Computed mean nearest-neighbour distance and band gap for a set of crystals of three elements

Listed below are 12 crystals of three elements together with their mean nearest-neighbour distance and band gap, as calculated with B3PW91 in VASP. The mean atomic mass column needs no calculation, since it is fixed by the formula of each crystal.

```
crystal         structure  mean nearest-neighbour distance (Å)  band gap (eV)  mean atomic mass (u)
Cd2PbS3             P-3m1                               2.7861          1.686                  88.0
LaSO                 Cmce                               2.2864          2.957                  62.3
Mg2PbS3             P-3m1                               2.6891          2.297                  58.7
MgHfN2               R-3m                               2.2138          2.660                  57.7
YAgO2                R-3m                               2.1179          4.169                  57.2
SiPbO3   cubic perovskite                               2.0100          3.126                  56.7
MgSiAs2             I-42d                               2.4280          2.284                  50.6
ScAgO2               R-3m                               2.0900          3.886                  46.2
SrSiO3   cubic perovskite                               1.9832          4.899                  32.7
Al3InO4              Amm2                               1.9342          3.543                  32.5
MgGeN2              I-42d                               1.9227          4.306                  31.2
MgTiN2               R-3m                               2.1050          1.728                  25.0
```

The band gap is largest for SrSiO3 (4.899 eV) and smallest for Cd2PbS3 (1.686 eV). As a rule, crystals with a larger band gap tend to have a smaller mean nearest-neighbour distance, though the tendency is not strict.

Compare LaSO with MgTiN2. Although LaSO has the larger band gap (2.957 eV versus 1.728 eV), its mean nearest-neighbour distance of 2.2864 Å is larger than that of MgTiN2, which is 2.1050 Å. A useful split is between the 6 crystals that contain oxygen and the others. The mean band gap is 3.763 eV for the former and 2.494 eV for the latter.